## Debye temperature, elastic constant C13 and Poisson's ratio of crystals of four elements

The table below lists the Debye temperature, elastic constant C13 and Poisson's ratio of 19 crystals of four elements, calculated with PET-OMAD-S in UPET 0.3.1.

| crystal | structure | elastic Debye temperature (K) | C13 (GPa) | Poisson's ratio |
|---|---|---|---|---|
| HfTiNbC3 | I4mm | 643.08 | 98.8 | 0.23 |
| Hf2NbC2N | I4mm | 547.00 | 94.9 | 0.23 |
| YSc2GaN4 | I4/mmm | 682.47 | 123.9 | 0.24 |
| Ti2NbW3N6 | P3m1 | 635.63 | 207.0 | 0.25 |
| TiTaNbC3 | I4mm | 627.37 | 119.4 | 0.25 |
| Y2ScInN4 | R3m | 561.53 | 94.6 | 0.26 |
| Al2BSb2As | P3m1 | 319.11 | 36.8 | 0.28 |
| GaInAsP | P-4m2 | 293.15 | 49.0 | 0.28 |
| Ga3InSb3As | P3m1 | 221.20 | 26.6 | 0.29 |
| ScAl2Ga3N6 | P-4m2 | 602.38 | 140.4 | 0.31 |
| CsHgIBr2 | P4/mmm | 140.26 | 14.5 | 0.31 |
| BaCaPd4P4 | I4/mmm | 328.75 | 64.0 | 0.32 |
| TiWSi2C4 | P3m1 | 524.05 | 123.4 | 0.33 |
| TaNb2MoC2 | P3m1 | 400.39 | 140.6 | 0.33 |
| BeCd3TeSe3 | P3m1 | 200.86 | 36.1 | 0.35 |
| Ga3SbPN | P3m1 | 269.20 | 50.0 | 0.35 |
| MgCd2TeS2 | P3m1 | 202.37 | 34.1 | 0.36 |
| Sr2BIN2 | R-3m | 199.92 | 25.4 | 0.38 |
| Hg5Te2Se2S | R3m | 134.32 | 32.3 | 0.38 |

Ti2NbW3N6 shows the highest elastic constant C13 in the table (207.0 GPa), while the lowest belongs to CsHgIBr2 (14.5 GPa). The Debye temperature and the elastic constant C13 tend to rise together: a higher Debye temperature usually comes with a higher elastic constant C13. Not every pair follows the pattern. For HfTiNbC3 and TaNb2MoC2, the Debye temperatures are 643.08 K and 400.39 K, so HfTiNbC3 has the higher Debye temperature, yet the elastic constants C13 are 98.8 GPa and 140.6 GPa, and the elastic constant C13 of HfTiNbC3 is the lower one. Averaged over the 4 crystals that contain titanium, the elastic constant C13 is 137.2 GPa, compared with 64.2 GPa for the rest.